Minimum direct gap and ionisation energy for a set of films that contain sulfur

Listed below are 14 films that contain sulfur with their minimum direct gap and ionisation energy. These are calculated values, obtained with r2SCAN in the unnamed code. The crystal structures had been relaxed beforehand with PBEsol.

<table>
<tr><th>crystal</th><th>crystal structure</th><th>film</th><th>minimum direct gap (eV)</th><th>ionisation energy (eV)</th></tr>
<tr><td>ZnS(11-20)</td><td>R3m</td><td>7.6 Å</td><td>3.20</td><td>6.414</td></tr>
<tr><td>ZnHgSeS(11-20)</td><td>R3m</td><td>8.1 Å</td><td>1.57</td><td>5.929</td></tr>
<tr><td>Li3PS4(100)</td><td>I-42m</td><td>13.9 Å</td><td>2.56</td><td>5.962</td></tr>
<tr><td>In2CuAgS4(100)</td><td>I-4</td><td>14.0 Å</td><td>1.24</td><td>5.239</td></tr>
<tr><td>ZnGa2S4(101)</td><td>I-42m</td><td>9.3 Å</td><td>2.55</td><td>6.558</td></tr>
<tr><td>Zn5Te2S3(100)</td><td>C2</td><td>17.8 Å</td><td>1.61</td><td>5.674</td></tr>
<tr><td>GeSn4Te2S3(010)</td><td>R3m</td><td>8.3 Å</td><td>1.13</td><td>4.716</td></tr>
<tr><td>Zn2Cd2TeS3(11-20)</td><td>P3m1</td><td>6.1 Å</td><td>2.29</td><td>5.782</td></tr>
<tr><td>Mg2Zn3S5(11-20)</td><td>R3m</td><td>3.9 Å</td><td>3.63</td><td>6.601</td></tr>
<tr><td>Zn2Sn2SO5(001)</td><td>–</td><td>12 Å, S at the surface</td><td>0.69</td><td>6.213</td></tr>
<tr><td>CuBiS2(100)</td><td>Pnma</td><td>15.4 Å</td><td>0.65</td><td>4.525</td></tr>
<tr><td>MgZn2CdS4(11-20)</td><td>P3m1</td><td>7.8 Å</td><td>2.98</td><td>6.397</td></tr>
<tr><td>CsAg3S2(100)</td><td>C2/m</td><td>7.3 Å</td><td>1.28</td><td>4.133</td></tr>
<tr><td>Mg5Se2S3(010)</td><td>Cm</td><td>8.2 Å</td><td>3.64</td><td>6.580</td></tr>
</table>

The highest ionisation energy belongs to Mg2Zn3S5(11-20) (6.601 eV), and the lowest ionisation energy to CsAg3S2(100) (4.133 eV). Crystals with a larger minimum direct gap tend, on the whole, to have a higher ionisation energy as well. This does not hold for Zn5Te2S3(100) and Zn2Sn2SO5(001). The minimum direct gap of Zn5Te2S3(100) is larger, at 1.61 eV against 0.69 eV, but its ionisation energy is lower, at 5.674 eV against 6.213 eV. The 8 crystals that contain zinc have a mean ionisation energy of 6.196 eV, the others one of 5.192 eV.